# Calculated lattice parameter a, band gap and bulk modulus of crystals of space group P-43m that contain selenium

We calculated the lattice parameter a, band gap and bulk modulus of 9 crystals of space group P-43m that contain selenium with LDA, using CP2K 2026.2, and collect the results in the table below. The mean atomic mass listed in the table is not a calculated quantity but follows directly from the chemical formula.

```
crystal	mean atomic mass (u)	a (Å)	band gap (eV)	bulk modulus (GPa)
Hg4SeS3	122.19	5.894	0.000	63
Hg4TeSe3	145.86	6.183	0.000	54
Cd3HgSe4	106.71	6.050	0.000	56
Hg4Te3Se	158.02	6.379	0.000	49
Hg3PbSe4	140.61	6.230	0.254	51
Zn4Te3Se	90.41	5.918	1.072	59
Zn4SeS3	54.58	5.379	1.761	83
Cs4TiSe4	99.49	6.966	2.095	18
Rb4TiSe4	78.40	6.699	2.114	20
```

Averaged over the 5 crystals that contain mercury, the band gap is 0.051 eV, against 1.760 eV for the others. For the majority of entries, a crystal whose band gap is larger than that of another has a lower mean atomic mass. Comparing Hg3PbSe4 and Cd3HgSe4 shows a deviation from this behaviour, since Hg3PbSe4 combines a larger band gap (0.254 eV against 0.000 eV) with a mean atomic mass that is higher (140.61 u against 106.71 u).